Computed density, degree of spin polarisation near the Fermi level, maximum atomic spin moment and mean nearest-neighbour distance of crystals that contain carbon

Below are the density, degree of spin polarisation near the Fermi level, maximum atomic spin moment and mean nearest-neighbour distance of 11 crystals that contain carbon. All values were calculated with PBE using VASP.

| crystal | density (g/cm³) | degree of spin polarisation (%) | max. spin moment of an atom (μB) | mean nearest-neighbour distance (Å) |
|---|---|---|---|---|
| FeBC (P6_3mc) | 5.44 | 26 | 2.523 | 1.7468 |
| Ti2W2C3N (Fmm2) | 10.11 | 6 | 0.135 | 2.1667 |
| SrCo2CO (Fmmm) | 4.90 | 2 | 0.133 | 2.0283 |
| TiNbCN (P3m1) | 6.37 | 12 | 0.133 | 2.2054 |
| Ti2FeSnC (P4/mmm) | 6.62 | 1 | 1.934 | 2.2092 |
| V3Ge2Sn2C3 (P3m1) | 5.59 | 31 | 1.593 | 2.1165 |
| Co2PbCO (Fmmm) | 7.55 | 4 | 0.156 | 2.0270 |
| HfCr2CN2 (P3m1) | 8.98 | 53 | 2.533 | 2.1014 |
| Fe3HgC (Pm-3m) | 10.42 | 59 | 2.206 | 2.1265 |
| TaCrC2 (P4/mmm) | 10.31 | 44 | 2.232 | 2.1681 |
| TiWCN (P3m1) | 10.30 | 17 | 0.579 | 2.1621 |

The highest degree of spin polarisation near the Fermi level in the table belongs to Fe3HgC (59 %), the lowest to Ti2FeSnC (1 %). Maximum atomic spin moment and degree of spin polarisation near the Fermi level tend to rise together here: a higher degree of spin polarisation near the Fermi level mostly comes with a larger maximum atomic spin moment. Compared with Ti2FeSnC, TiNbCN has the higher degree of spin polarisation near the Fermi level (12 % against 1 %), yet its maximum atomic spin moment, at 0.133 μB against 1.934 μB, is smaller. The comparison of Fe3HgC with FeBC gives one more exception. Here Fe3HgC shows the higher degree of spin polarisation near the Fermi level, 59 % against 26 %, whereas its maximum atomic spin moment of 2.206 μB is smaller than the value of 2.523 μB for FeBC. Degree of spin polarisation near the Fermi level averages 9 % among the 4 crystals that contain titanium and 31 % among the others.